### Mean nearest-neighbour distance and density of crystals of three elements

The following table contains calculated values of mean nearest-neighbour distance and density for 10 crystals of three elements. The calculations were carried out in UPET 0.3.1 with PET-OMat-S. The mean atomic mass is not calculated in the same way as the other columns. It is obtained from the formula alone.

```
crystal,structure,mean atomic mass (u),mean nearest-neighbour distance (Å),density (g/cm³)
Ga3FeO6,R3,36.10,1.96,5.9
Zn3GeO4,Cm,41.60,1.95,5.1
TiVSi,R3m,42.30,2.44,4.5
NbMo2N3,P-6m2,54.47,2.19,8.7
Ga3SbN2,R3,59.82,2.06,5.4
ScCo6Ge6,P6/mmm,64.18,2.45,8.1
CuBi2O4,I4/mmm,77.93,2.20,9.2
Nb3NiSe6,P6_322,81.12,2.54,6.8
Cd3SnSe4,Cmmm,96.48,2.88,6.5
BaPtAs,P2_13,135.78,2.77,8.5
```

It can be seen that mean atomic mass and mean nearest-neighbour distance mostly rise together: the crystals with a higher mean atomic mass usually have a larger mean nearest-neighbour distance. Not all crystals follow the trend, as Ga3SbN2 and TiVSi show. The mean atomic mass is higher for Ga3SbN2 (59.82 u versus 42.30 u), but the mean nearest-neighbour distance of Ga3SbN2, 2.06 Å, is smaller than that of TiVSi, 2.44 Å. The mean atomic mass of Zn3GeO4 (41.60 u) is close to that of TiVSi (42.30 u). Their mean nearest-neighbour distance, however, differs clearly, with 1.95 Å for Zn3GeO4 against 2.44 Å for TiVSi. The mean nearest-neighbour distance ranges from 1.95 Å for Zn3GeO4 to 2.88 Å for Cd3SnSe4.